### Computed density of states near the Fermi level and Fermi velocity for a set of crystals of space group I-4m2

The table below collects the calculated density of states near the Fermi level and Fermi velocity of 12 crystals of space group I-4m2, obtained with PBE in CP2K.

```
crystal,DOS within 0.2 eV of the Fermi level (states/eV per atom),mean Fermi velocity (×10⁵ m/s)
SiGe,0.372,13.0
GaSb,0.411,11.7
SiSn,0.417,12.2
GaSi,0.443,11.3
TaAl2Ru,0.449,4.5
GeSn,0.459,11.9
MgCdSi,0.473,7.0
InSi,0.495,10.1
NiPtSi,0.525,5.4
SnBi,0.541,10.5
NbAl2Ir,0.649,3.3
CoNiCuMo,0.809,2.8
```

Where the density of states near the Fermi level is higher, the Fermi velocity is usually lower. An exception appears with SnBi and TaAl2Ru. Although SnBi has the higher density of states near the Fermi level (0.541 states/eV per atom against 0.449 states/eV per atom), its Fermi velocity of 10.5 ×10⁵ m/s is higher than the 4.5 ×10⁵ m/s of TaAl2Ru. For GaSi and TaAl2Ru, the density of states near the Fermi level is close (0.443 states/eV per atom and 0.449 states/eV per atom), whereas the Fermi velocity is not (11.3 ×10⁵ m/s and 4.5 ×10⁵ m/s).